Ionisation energy, band gap and electron affinity of single layers

For 14 single layers, I calculated ionisation energy, band gap and electron affinity with r2SCAN+D3(BJ) in VASP, and the table collects them.

| crystal | ionisation energy (eV) | band gap (eV) | electron affinity (eV) |
|---|---|---|---|
| V2O5 | 9.21 | 2.526 | 6.7 |
| AlCl3 | 8.28 | 6.347 | 1.9 |
| LaI3 | 7.15 | 3.592 | 3.6 |
| ZrHf4S10 | 6.71 | 1.573 | 5.1 |
| HfSnSe2S2 | 6.46 | 0.297 | 6.2 |
| InSb2S4Cl | 6.21 | 1.851 | 4.4 |
| GeSn3Se8 | 6.18 | 0.727 | 5.5 |
| Pt2Se3S | 6.06 | 1.647 | 4.4 |
| TiSn2Se6 | 6.00 | 0.303 | 5.7 |
| ZrHf2Se6 | 5.92 | 0.907 | 5.0 |
| Cu2WS4 | 5.86 | 1.780 | 4.1 |
| ScSiTe3 | 5.63 | 0.922 | 4.7 |
| HfTiSe4 | 5.59 | 0.208 | 5.4 |
| ZnCdH4O4 | 4.31 | 2.848 | 1.5 |

For HfTiSe4 the band gap is 0.208 eV, the smallest in the set, whereas AlCl3 reaches 6.347 eV, the largest. In general, a larger electron affinity goes with a smaller band gap in this table. An exception shows up with V2O5, whose electron affinity of 6.7 eV is larger than that of ZrHf2Se6 (5.0 eV). Its band gap, 2.526 eV, is nonetheless larger than the 0.907 eV of ZrHf2Se6. Mean band gap: 0.681 eV for the 6 crystals that contain selenium, 2.680 eV for all the others.